For 16 crystals of three elements, the net spin moment per atom, formation energy and volume per atom given here were obtained from calculations with PBE, performed in VASP.

| crystal | structure | net moment per atom (μB) | formation energy (eV/atom) | volume per atom (Å³) |
|---|---|---|---|---|
| Y2Mn2In | P4/mbm | 1.0 | -0.05 | 22.0 |
| Cr2MoO9 | P-3m1 | 0.0 | -1.46 | 12.5 |
| VMo4Si3 | I4/mcm | 0.0 | -0.47 | 14.1 |
| Ta7Fe3B8 | P6/mmm | 0.1 | -0.71 | 11.0 |
| FeCoPd2 | Pmm2 | 1.3 | 0.04 | 13.6 |
| Lu8MnZn3 | P6_3mc | 0.1 | -0.14 | 23.6 |
| Sc2Co5B4 | Pbam | 0.0 | -0.45 | 9.9 |
| Al6CoCu3 | P3m1 | 0.0 | -0.30 | 14.6 |
| MnCoSi | Pnma | 1.2 | -0.44 | 11.9 |
| NbCrO4 | Imm2 | 0.5 | -2.29 | 17.8 |
| Sr3Ga4Co4 | I-43m | 0.1 | -0.25 | 19.7 |
| Ca2Ni12As7 | P-6 | 0.0 | -0.47 | 13.9 |
| V3Ni5C2 | P4/mbm | 0.3 | 0.14 | 10.3 |
| Rb2Mn5As4 | Cmcm | 0.0 | -0.21 | 21.9 |
| Mn3GeC2 | P6_3/mmc | 0.0 | 0.03 | 10.3 |
| Tl4Ni6B | P6_3/mmc | 0.0 | 0.05 | 15.7 |

Of all the entries, V3Ni5C2 shows the highest formation energy (0.14 eV/atom), while NbCrO4 shows the lowest formation energy (-2.29 eV/atom). Within this table, the formation energy and the net spin moment per atom show no clear relation to each other.

Calculations with PBE ordinarily yield slightly enlarged volumes and, in consequence, slightly reduced densities.